Maximum zone-centre phonon frequency without LO shift and density of crystals of space group Imm2 that contain phosphorus

Each row holds one of 8 crystals of space group Imm2 that contain phosphorus, with its maximum zone-centre phonon frequency without LO shift and density as calculated by PET-MAD-S 1.6 in UPET 0.3.1.

```
crystal     max. phonon at Γ, no LO shift (cm⁻¹)  density (g/cm³)
AlB2PN2                                   1290.8              2.3
Al4GaAs2P3                                 440.7              3.3
B3PN2                                     1042.8              3.3
Al3B2As3P2                                 646.7              3.6
AlGaSbP3                                   413.5              3.7
Ga3SbAsP                                   335.4              5.1
In5As3P2                                   315.1              5.2
In5As4P                                    307.7              5.4
```

- The data show a tendency for the maximum zone-centre phonon frequency without LO shift to fall as the density rises, so crystals with a higher density mostly show a lower maximum zone-centre phonon frequency without LO shift.
- Compare Al3B2As3P2 with Al4GaAs2P3: Al3B2As3P2 has a higher density (3.6 g/cm³ against 3.3 g/cm³), and still its maximum zone-centre phonon frequency without LO shift is higher (646.7 cm⁻¹ against 440.7 cm⁻¹).
- The mean maximum zone-centre phonon frequency without LO shift is 993.4 cm⁻¹ among the 3 crystals that contain boron and 362.5 cm⁻¹ among the others.
- AlB2PN2 has the highest maximum zone-centre phonon frequency without LO shift in the table, at 1290.8 cm⁻¹, and In5As4P has the lowest, at 307.7 cm⁻¹.

These calculations do not show whether all of these crystals can be made, and some exist only on paper.